Here are 13 crystals of three elements with their lattice thermal conductivity at 300 K, Poisson's ratio and longitudinal speed of sound. The values come from PET-MAD-S 1.6 calculations run in UPET.

| crystal | structure | lattice thermal conductivity at 300 K (W/(m K)) | Poisson's ratio | longitudinal speed of sound (km/s) |
|---|---|---|---|---|
| CdZnS2 | P-4m2 | 13.46 | 0.347 | 4.6 |
| In5Sb3P2 | R3m | 10.34 | 0.304 | 3.8 |
| GaIn6P7 | R3m | 37.94 | 0.293 | 4.8 |
| Al4GaSb5 | I-4 | 32.19 | 0.278 | 4.4 |
| Al7Sb6As | R3m | 29.31 | 0.274 | 4.7 |
| MgSiO3 | R-3c | 8.89 | 0.265 | 7.8 |
| RbSnAs | P6_3mc | 2.24 | 0.254 | 3.2 |
| Al2GaP3 | P3m1 | 50.08 | 0.250 | 7.0 |
| AlGa3P4 | P-43m | 51.48 | 0.243 | 6.3 |
| PtSnS4 | Imma | 13.12 | 0.243 | 4.0 |
| Ga4SbP3 | P-43m | 34.76 | 0.239 | 5.2 |
| KLaTe2 | R-3m | 2.40 | 0.237 | 3.2 |
| Sr2AsBr | R-3m | 1.44 | 0.232 | 3.7 |

As a rule, though with exceptions, the longitudinal speed of sound is higher where the lattice thermal conductivity at 300 K is higher. This does not hold for Al4GaSb5 and MgSiO3, though: the lattice thermal conductivity at 300 K of Al4GaSb5 is higher (32.19 W/(m K) compared with 8.89 W/(m K)), yet its longitudinal speed of sound is lower than that of MgSiO3 (4.4 km/s compared with 7.8 km/s). Splitting the table: 5 crystals contain gallium, and their mean lattice thermal conductivity at 300 K is 41.29 W/(m K), against 10.15 W/(m K) for the remaining ones. AlGa3P4 has the highest lattice thermal conductivity at 300 K in the table at 51.48 W/(m K), and Sr2AsBr the lowest at 1.44 W/(m K).